**Band gaps of crystals of space group P4_2/mnm**

For 8 crystals of space group P4_2/mnm I computed band gaps at the HSE06 level in VASP 6.6.1. The table gives the values. All structures used here had first been relaxed with r2SCAN. I did not calculate the mean atomic mass. It is taken from the formula of each crystal.

```
crystal,mean atomic mass (u),band gap (eV)
PbO2,79.73,0.000
GaSb,95.74,0.719
InP,72.90,1.519
GaP,50.35,1.878
AlP,28.98,2.514
ZnSe,72.18,2.568
Ta2CoO6,57.43,3.826
MgO,20.15,5.138
```

On the whole, a higher mean atomic mass goes with a smaller band gap in this table. ZnSe and GaP are an exception. ZnSe has the higher mean atomic mass (72.18 u against 50.35 u). Yet its band gap is larger, at 2.568 eV against 1.878 eV. The series AlP 2.514 eV, GaP 1.878 eV, InP 1.519 eV shows the band gap falling at each step down the group.